**The densities of states near the Fermi level of crystals of space group R3m**

Listed below are 12 crystals of space group R3m together with their densities of states near the Fermi level, as calculated in FLEUR at the LDA level. The geometries used here come from an earlier relaxation with rev-vdW-DF2. The mean atomic mass in the table is not a calculated result. It follows directly from the chemical formula.

| crystal | DOS within 0.2 eV of the Fermi level (states/eV per atom) | mean atomic mass (u) |
|---|---|---|
| VGaSn2 | 0.900 | 89.52 |
| VGaGe2 | 0.682 | 66.48 |
| In2PbTe2S2 | 0.606 | 108.02 |
| GaAgTe2 | 0.589 | 108.20 |
| GeSnPbTe4 | 0.569 | 129.85 |
| AgInTe2 | 0.515 | 119.47 |
| NiSnS3 | 0.498 | 54.72 |
| LiGaTe2 | 0.445 | 82.97 |
| CdSiTe2Se | 0.403 | 94.93 |
| ScInGeTe4 | 0.357 | 106.12 |
| SnPbSe3 | 0.288 | 112.56 |
| GaInSbN | 0.221 | 80.08 |

Of the crystals listed, VGaSn2 has the highest density of states near the Fermi level (0.900 states/eV per atom) and GaInSbN the lowest (0.221 states/eV per atom). In this table there is no clear relation between the mean atomic mass and the density of states near the Fermi level.